## Overview of the calculated electron affinity and minimum direct gap of films with (11-20) faces that contain oxygen

The table reports electron affinity and minimum direct gap for 6 films with (11-20) faces that contain oxygen. These values were not measured but calculated, with PBEsol+D3(BJ) in SIESTA 5.4.2. The crystal structures had previously been relaxed with PBE.

| crystal | crystal structure | film | electron affinity (eV) | minimum direct gap (eV) |
|---|---|---|---|---|
| AlInHgO4(11-20) | R3m | 8.4 Å | 5.05 | 1.1 |
| AlInCdO4(11-20) | R3m | 8.4 Å | 4.73 | 1.1 |
| Zn3GeO4(11-20) | R3m | 8.5 Å | 4.49 | 1.2 |
| MgZn2CdO4(11-20) | P3m1 | 5.0 Å | 4.07 | 1.6 |
| MgZn3O4(11-20) | P3m1 | 6.6 Å | 3.99 | 1.9 |
| LiAlO2(11-20) | R-3m | 7.1 Å | 2.45 | 3.3 |

An inverse relation between minimum direct gap and electron affinity is seen: the crystals with a larger minimum direct gap mostly show a smaller electron affinity.